Minimum direct gap and mean nearest-neighbour distance across films that contain titanium

We worked through 9 films that contain titanium in CP2K, computing the minimum direct gap and mean nearest-neighbour distance of each with PBE, and the results went into the table below.

\begin{tabular}{lrrrr}
\hline
crystal & crystal structure & film & minimum direct gap (eV) & mean nearest-neighbour distance (Å) \\
\hline
TiGe2O6(001) & C2 & 11.7 Å & 3.99 & 1.77 \\
HfTiO4(010) & P2\_1/m & 5.5 Å & 3.66 & 1.87 \\
LaTi2TaO8(100) & I-4m2 & 3.5 Å & 2.89 & 1.85 \\
TiO2(100) & P4\_2/mnm & 13.8 Å & 2.17 & 1.87 \\
ZrHfTi2O8(100) & Imm2 & 10.1 Å & 1.72 & 1.92 \\
Ti3S2O4(001) & – & 7 Å, S at the surface & 1.06 & 2.02 \\
CaTiTeO2(11-20) & P3m1 & 5.5 Å & 0.93 & 2.12 \\
TiGeO4(010) & Cmmm & 9.6 Å & 0.65 & 1.91 \\
TiSnS4(110) & Imma & 7.6 Å & 0.57 & 2.41 \\
\hline
\end{tabular}

TiGe2O6(001) stood out with the largest minimum direct gap of the set, 3.99 eV, and TiSnS4(110) with the smallest minimum direct gap, 0.57 eV. We saw mean nearest-neighbour distance run against minimum direct gap in the main, so that a larger minimum direct gap usually went with a smaller mean nearest-neighbour distance. Take Ti3S2O4(001) and TiGeO4(010). Ti3S2O4(001) had a larger minimum direct gap (1.06 eV vs. 0.65 eV) but a larger mean nearest-neighbour distance (2.02 Å vs. 1.91 Å), which went against the trend.